## Films that contain palladium: calculated work function and surface energy

Calculations with PBEsol, carried out in Quantum ESPRESSO, provide the work function and surface energy of the 8 films that contain palladium listed below.

```
crystal       crystal structure    film  work function (eV)  surface energy (J/m²)
AuPd(11-20)                R-3m   8.5 Å                 5.2                    1.7
Ag2PdSn(100)             Pmn2_1   9.4 Å                 4.6                    0.9
CoPd(11-20)                R-3m   7.9 Å                 4.7                    2.1
LiPd(11-20)             WC type   9.6 Å                 3.5                    1.3
PdSb2(001)                 C2/c   9.0 Å                 4.5                    0.8
PdPtTe4(010)               C2/m   4.0 Å                 4.2                    0.7
AlPd(110)             CsCl type   6.5 Å                 4.8                    1.4
PdP2(001)                  C2/c  12.4 Å                 5.0                    1.7
```

As a rule, though not without exceptions, the crystals with the higher surface energy are also those with the larger work function. The tendency is not followed by LiPd(11-20) and PdSb2(001). Here LiPd(11-20) has the higher surface energy, 1.3 J/m² compared with 0.8 J/m², while its work function of 3.5 eV is smaller than the value of 4.5 eV for PdSb2(001). Of the crystals in the table, AuPd(11-20) has the largest work function, at 5.2 eV, and LiPd(11-20) has the smallest, at 3.5 eV.